**Crystals of the Cu3Au type: mean nearest-neighbour distance, Debye temperature and Poisson's ratio**

The following table gives calculated values of mean nearest-neighbour distance, Debye temperature and Poisson's ratio for 15 crystals of the Cu3Au type. All values were obtained with PET-OMat-S in UPET.

| crystal | mean nearest-neighbour distance (Å) | elastic Debye temperature (K) | Poisson's ratio |
|---|---|---|---|
| VRh3 | 2.6873 | 515.0 | 0.2436 |
| Ni3Pd | 2.5697 | 416.2 | 0.3135 |
| PdRh3 | 2.7267 | 401.7 | 0.2967 |
| Co3Au | 2.6161 | 380.7 | 0.2916 |
| HfIr3 | 2.8039 | 369.5 | 0.2576 |
| Rh3Ge | 2.7167 | 363.6 | 0.3349 |
| Al3Cu | 2.7706 | 353.5 | 0.3828 |
| Zn3Ni | 2.6479 | 291.1 | 0.3618 |
| CuPd3 | 2.7374 | 287.4 | 0.3669 |
| YGa3 | 3.0355 | 278.0 | 0.2740 |
| Cu3Ge | 2.6248 | 261.1 | 0.3857 |
| Mg3In | 3.1723 | 250.1 | 0.3099 |
| CeSn3 | 3.3385 | 216.2 | 0.2856 |
| Pt3Pb | 2.9189 | 190.0 | 0.3920 |
| Mg3Bi | 3.2725 | 147.2 | 0.3998 |

In general, the mean nearest-neighbour distance decreases as the Debye temperature increases, although the correspondence is not strict. One departure concerns HfIr3 and Cu3Ge. With a Debye temperature of 369.5 K, HfIr3 exceeds Cu3Ge (261.1 K), while its mean nearest-neighbour distance, at 2.8039 Å, is larger than that of Cu3Ge, at 2.6248 Å. CeSn3 stands at the upper end of the range, with a mean nearest-neighbour distance of 3.3385 Å, and Ni3Pd at the lower end, with 2.5697 Å.